All entries in the table come from r2SCAN calculations in the unnamed code and give the maximum shift of a host atom and defect formation energy of 16 point defects in crystals that contain silicon.

\begin{tabular}{lrrrr}
\hline
crystal & crystal structure & defect & max. shift of a host atom (Å) & defect formation energy (eV) \\
\hline
Si4SnC5 & P3m1 & Si-on-Sn antisite, cell of 40 atoms & 0.24 & -3.3 \\
NiSi2 & I4/mcm & Si vacancy, +0.8\% biaxial strain in the (001) plane, cell of 23 atoms & 0.65 & -0.1 \\
TaNbSi2C4 & P3m1 & Nb-on-Si antisite (site 1 of 2), cell of 32 atoms & 0.18 & 0.1 \\
Si7Ge4Sn & Cm & Sn-on-Si antisite (site 1 of 7), cell of 24 atoms & 0.20 & 0.5 \\
SiGe & Cm & H interstitial, cell of 33 atoms & 0.48 & 1.7 \\
Si8Ge3Sn & Cm & Si vacancy (site 5 of 8), cell of 23 atoms & 2.12 & 2.1 \\
CoSi & P2\_13 & Si vacancy, cell of 31 atoms & 0.08 & 2.2 \\
RuWSi & P-62m & W-on-Si antisite (3-fold site), cell of 27 atoms & 0.09 & 2.2 \\
VSi2 & P6\_422 & V-on-Si antisite, cell of 27 atoms & 0.06 & 2.4 \\
CoSi2 & fluorite & Co vacancy, cell of 23 atoms & 0.01 & 2.5 \\
SiC & C2/m & Si vacancy (3-fold site), cell of 47 atoms & 0.27 & 3.1 \\
WMoSi3Ge & Amm2 & W-on-Ge antisite, cell of 36 atoms & 0.03 & 3.2 \\
TiNb2MoSi8 & C222 & Nb vacancy, cell of 23 atoms & 0.22 & 3.3 \\
ThGaSi & I-4m2 & Th vacancy (next to 4 Ga and 8 Si), cell of 29 atoms & 0.17 & 3.4 \\
Si11Ge3 & Cm & Si vacancy (site 10 of 11), cell of 55 atoms & 0.42 & 3.9 \\
Si2Ge3SnN8 & Pm & N vacancy (site 8 of 8), cell of 27 atoms & 0.33 & 4.6 \\
\hline
\end{tabular}

The largest maximum shift of a host atom in the table belongs to the Si vacancy in Si8Ge3Sn (2.12 Å), the smallest maximum shift of a host atom to the Co vacancy in CoSi2 (0.01 Å). No clear trend connects defect formation energy with maximum shift of a host atom in this set. The 4 crystals that contain tin have a mean maximum shift of a host atom of 0.72 Å, the others one of 0.22 Å. The energies listed are for neutral defects. Atoms removed or added are exchanged with the pure elements.